Here we look at 10 films that contain antimony. Their surface energy, minimum direct gap and mean nearest-neighbour distance were calculated with r2SCAN, using VASP, and are collected in the table.

| crystal | crystal structure | film | surface energy (J/m²) | minimum direct gap (eV) | mean nearest-neighbour distance (Å) |
|---|---|---|---|---|---|
| B3SbAs2(11-20) | P3m1 | 3.5 Å | 0.956 | 1.7 | 2.0114 |
| Al3BiSbAs(11-20) | P3m1 | 4.3 Å | 0.470 | 2.0 | 2.5320 |
| AlIn2SbAs2(11-20) | P3m1 | 8.6 Å | 0.471 | 1.4 | 2.5835 |
| KSbS2(001) | C2/c | 11.7 Å | 0.165 | 1.6 | 2.6077 |
| GaSb(10-10) | wurtzite | 3.7 Å | 0.416 | 1.8 | 2.6199 |
| Al2InSb3(100) | I-4m2 | 4.4 Å | 0.477 | 1.5 | 2.6539 |
| InAlSb2(11-20) | P3m1 | 8.9 Å | 0.452 | 1.6 | 2.7019 |
| In3Sb2As(010) | Imm2 | 20.3 Å | 0.445 | 0.4 | 2.7127 |
| NaMgSb(100) | P4/nmm | 11.5 Å | 0.550 | 1.3 | 2.9232 |
| Na3Sb(110) | Fm-3m | 10.7 Å | 0.404 | 0.7 | 3.0969 |

Of the crystals in the table, Al3BiSbAs(11-20) has the largest minimum direct gap, 2.0 eV, and In3Sb2As(010) the smallest, 0.4 eV. On the whole, the minimum direct gap decreases as the mean nearest-neighbour distance increases. Not every pair follows this. Although InAlSb2(11-20) has a larger mean nearest-neighbour distance than AlIn2SbAs2(11-20) (2.7019 Å against 2.5835 Å), its minimum direct gap is larger (1.6 eV against 1.4 eV). Look at InAlSb2(11-20) (mean nearest-neighbour distance 2.7019 Å, minimum direct gap 1.6 eV) and In3Sb2As(010) (mean nearest-neighbour distance 2.7127 Å, minimum direct gap 0.4 eV): close in the one, clearly apart in the other.